### Point defects in crystals that contain gallium and their calculated outward shift of the neighbours, maximum shift of a host atom and defect formation energy

The table lists the outward shift of the neighbours, maximum shift of a host atom and defect formation energy of 11 point defects in crystals that contain gallium, as calculated with PBEsol in VASP.

| crystal | crystal structure | defect | mean outward shift of neighbours (Å) | max. shift of a host atom (Å) | defect formation energy (eV) |
|---|---|---|---|---|---|
| Al2GaIn3N6 | P31m | Ga-on-Al antisite, cell of 36 atoms | 0.05 | 0.05 | 1.65 |
| Al3Ga2InN6 | P3m1 | Ga-on-Al antisite (site 3 of 3), cell of 36 atoms | 0.05 | 0.05 | 1.75 |
| Al3GaSbAs2P | Pm | Ga-on-P antisite, cell of 32 atoms | 0.05 | 0.20 | 2.42 |
| Ga4In2AsP5 | Pm | P vacancy (site 5 of 5), cell of 23 atoms | -0.15 | 0.39 | 2.49 |
| AlGaInP3 | Cm | P vacancy (next to 1 Al, 1 Ga and 2 In), +1.6% biaxial strain in the (100) plane, cell of 35 atoms | -0.19 | 0.42 | 3.00 |
| GaAgO2 | R-3m | O vacancy, cell of 27 atoms | -0.13 | 0.57 | 3.83 |
| GaInP2 | P-4m2 | In vacancy, cell of 31 atoms | -0.29 | 0.36 | 3.90 |
| GaIn5P6 | P3m1 | In vacancy (site 3 of 5), cell of 35 atoms | -0.28 | 0.31 | 4.08 |
| ZnGa4CdO8 | F-43m | Cd-on-Ga antisite, cell of 28 atoms | 0.18 | 0.23 | 4.14 |
| Al2Ga2GeO8 | C2/m | O vacancy (next to 1 Ga and 2 Ge), cell of 25 atoms | -0.11 | 0.32 | 4.48 |
| ScGaInN3 | Imm2 | Sc vacancy, −2.4% biaxial strain in the (001) plane, cell of 29 atoms | 0.10 | 0.19 | 9.51 |

- The mean maximum shift of a host atom is 0.10 Å for the 3 crystals that contain nitrogen and 0.35 Å for the others.
- On the whole, a larger outward shift of the neighbours goes together with a smaller maximum shift of a host atom in this table.
- An exception is found in the O vacancy in GaAgO2 and the In vacancy in GaInP2: although the outward shift of the neighbours of the O vacancy in GaAgO2 is larger (-0.13 Å against -0.29 Å), its maximum shift of a host atom is larger than that of the In vacancy in GaInP2 (0.57 Å against 0.36 Å).

All defects considered are neutral. Their energies are given for atoms exchanged with the pure elements.